### The substitution energy and change in volume per atom of indium-doped crystals

Calculations with PBEsol in the unnamed plane-wave code provide the substitution energy and change in volume per atom of the 16 indium-doped crystals gathered in the table below.

```
crystal    crystal structure                                                              defect  substitution energy (eV)  change in volume (%)
Zn3Ga2Se6                 R3                                          In-doped, cell of 33 atoms                      1.39                 1.681
LaAlNi4                P-6m2                                          In-doped, cell of 36 atoms                      1.07                 1.474
MnCo2Si              Heusler                                          In-doped, cell of 32 atoms                      2.24                 2.228
MgSnAsP           I2_12_12_1                                          In-doped, cell of 32 atoms                      0.61                -0.026
Ge3Sn                  P-3m1                                          In-doped, cell of 32 atoms                      0.57                 1.215
LaYZn5Pd5               P3m1                                          In-doped, cell of 36 atoms                      0.26                 1.316
Ba3Al3Ga2           P6_3/mmc                                          In-doped, cell of 32 atoms                      0.12                 1.219
LiAg2Sn              Heusler                                          In-doped, cell of 32 atoms                      0.02                -0.333
Y2CdS4                spinel                                          In-doped, cell of 28 atoms                      0.46                 0.258
ScS                rock salt                                          In-doped, cell of 54 atoms                      4.00                 1.556
GeSe2                  I-42d                                          In-doped, cell of 48 atoms                      0.34                -0.986
SiGe6C                  P3m1                                          In-doped, cell of 32 atoms                      0.97                 1.289
Cd2TeS                  P3m1  In-doped, +3% biaxial strain in the (0001) plane, cell of 36 atoms                      0.43                 0.191
TaMo3N4                P-3m1                                          In-doped, cell of 32 atoms                      3.18                 1.891
Pd5SnP                P4/mmm                                          In-doped, cell of 28 atoms                     -0.16                -0.184
MgGa3Ni4                R-3m                                          In-doped, cell of 32 atoms                      0.90                 1.689
```

- The substitution energy and the change in volume per atom tend to go together: where the substitution energy is higher, the change in volume per atom is mostly larger as well.
- A departure from this tendency is seen for In-doped MgSnAsP and In-doped LaYZn5Pd5. Of the two, In-doped MgSnAsP has the higher substitution energy, 0.61 eV compared with 0.26 eV, whereas its change in volume per atom, -0.026 %, is smaller than the 1.316 % of In-doped LaYZn5Pd5.
- The comparison of In-doped Cd2TeS with In-doped Ba3Al3Ga2 also runs against the trend. With a substitution energy of 0.43 eV, In-doped Cd2TeS exceeds the 0.12 eV of In-doped Ba3Al3Ga2 and thus has the higher substitution energy, but its change in volume per atom (0.191 %) is smaller than the value of 1.219 % obtained for In-doped Ba3Al3Ga2.

The defects considered here are neutral, and their energies refer to atoms exchanged with the pure elements.